The table below lists the density of states near the Fermi level and maximum atomic spin moment of 10 point defects in crystals that contain manganese, all calculated with PBE in VASP. The crystal structures had been relaxed beforehand with PBEsol.

```
crystal    crystal structure                        defect  DOS within 0.4 eV of the Fermi level (states/eV per atom)  max. spin moment of an atom (μB)
LiMg6MnO8             P4/mmm    Cl-doped, cell of 32 atoms                                                        0.1                               4.0
MnInO3              P6_3/mmc    Sn-doped, cell of 30 atoms                                                        0.2                               3.9
LiMnPd2              Heusler  Li vacancy, cell of 31 atoms                                                        0.3                               3.8
MnInNi2              Heusler  In vacancy, cell of 31 atoms                                                        0.7                               3.6
MnNi2Sb              Heusler    Sn-doped, cell of 32 atoms                                                        0.6                               3.5
MnSb               NiAs type    Ni-doped, cell of 32 atoms                                                        0.8                               2.9
MnB2                  P6/mmm  Mn vacancy, cell of 23 atoms                                                        0.3                               2.3
MnO2                  rutile  Mn vacancy, cell of 23 atoms                                                        0.5                               2.3
VMnCS                   P3m1                       12.5% N                                                        0.7                               2.2
Mn3Sn               P6_3/mmc    Pb-doped, cell of 24 atoms                                                        1.0                               1.7
```

Across the table, the maximum atomic spin moment was generally smaller for crystals whose density of states near the Fermi level was higher. Comparing the In vacancy in MnInNi2 with the Mn vacancy in MnB2 went against the tendency: the density of states near the Fermi level of the In vacancy in MnInNi2 was higher (0.7 states/eV per atom against 0.3 states/eV per atom), yet its maximum atomic spin moment was larger (3.6 μB against 2.3 μB).